For 12 crystals of space group Cmmm that contain oxygen, we calculated the lattice parameter c and band gap with AM05, using SIESTA, and gathered the results in the table. The average atomic mass comes from the chemical formula rather than from the calculations.

```
crystal,c (Å),mean atomic mass (u),band gap (eV)
GeSnO4,3.104,42.56,0.33
NbWO4,2.765,56.79,0.00
Mg3ZnO4,3.009,25.29,3.28
NbSO,3.178,46.99,0.00
TaNbO4,2.874,56.31,0.00
Sr3ZnO4,3.443,49.03,1.99
Nb2O5,3.860,37.97,1.35
ZrGeO4,3.081,37.98,1.12
ZnCd3O4,3.270,58.33,0.00
WGeO4,2.842,53.41,0.00
SiGeO4,2.809,27.45,2.54
TiSnO4,3.095,38.43,1.51
```

The mean atomic mass generally moves against the band gap. Crystals with a larger band gap mostly show a lower mean atomic mass, even if not all of them do. Not every crystal fits. Sr3ZnO4 has a band gap of 1.99 eV and ZrGeO4 one of 1.12 eV, so the band gap of Sr3ZnO4 is larger. Yet the mean atomic mass of Sr3ZnO4 is higher: 49.03 u against 37.98 u. Split the table in two. The 4 crystals that contain niobium average 0.34 eV in band gap, the others 1.35 eV.